Using HSE03 as implemented in VASP, the band gaps were calculated for 7 crystals that contain hafnium. The results are shown below. Before these calculations, the structures were relaxed with a different method, PBEsol. Keep in mind that the mean atomic mass needs no calculation of this kind, since the formula alone fixes it.

```
crystal                band gap (eV)  mean atomic mass (u)
HfTiO4 (I4_1/amd)                5.0                  48.4
HfTi2NbO8 (Cmmm)                 0.0                  41.3
ZrHfTi2O8 (P1)                   3.8                  41.1
ZrHfTi2O8 (C222)                 3.5                  41.1
CeHfO4 (C2/c)                    3.4                  63.8
HfPdSi (half-Heusler)            0.8                 104.3
SrHfO3 (P4/mbm)                  5.0                  62.8
```

The mean atomic mass does not follow the band gap in any clear way for these crystals.